### Calculated values of surface energy and mean nearest-neighbour distance for films with (11-20) faces

The following table reports calculated surface energy and mean nearest-neighbour distance for 10 films with (11-20) faces, obtained with PET-OMat-S in UPET 0.3.1.

| crystal | crystal structure | film | surface energy (J/m²) | mean nearest-neighbour distance (Å) |
|---|---|---|---|---|
| AlP(11-20) | wurtzite | 9.7 Å | 0.801 | 2.3479 |
| Li4SeS(11-20) | R-3m | 10.4 Å | 0.447 | 2.4477 |
| HgCdSe2(11-20) | P3m1 | 6.6 Å | 0.179 | 2.6346 |
| CrNiTe2(11-20) | P-3m1 | 8.0 Å | 0.450 | 2.5867 |
| MnCo(11-20) | WC type | 4.9 Å | 2.830 | 2.3830 |
| SiC(11-20) | P-6m2 | 9.3 Å | 2.086 | 1.7141 |
| CrTe(11-20) | NiAs type | 8.3 Å | 0.411 | 2.7553 |
| Li2CdSiGe2(11-20) | R3m | 4.3 Å | 0.393 | 2.5327 |
| SrAl2Si2(11-20) | P-3m1 | 8.4 Å | 0.732 | 2.6111 |
| AlGaInAs3(11-20) | P3m1 | 4.1 Å | 0.434 | 2.4645 |

Values of the mean nearest-neighbour distance span the interval between 1.7141 Å, found for SiC(11-20), and 2.7553 Å, found for CrTe(11-20). The mean nearest-neighbour distance and the surface energy are inversely correlated: where the mean nearest-neighbour distance is larger, the surface energy is usually lower. This trend is not without exceptions. SrAl2Si2(11-20) has a larger mean nearest-neighbour distance than AlGaInAs3(11-20) (2.6111 Å against 2.4645 Å), yet its surface energy is higher (0.732 J/m² against 0.434 J/m²). A comparison of AlP(11-20) and MnCo(11-20) reveals a clear difference in surface energy (0.801 J/m² and 2.830 J/m²) despite nearly equal values of the mean nearest-neighbour distance (2.3479 Å and 2.3830 Å).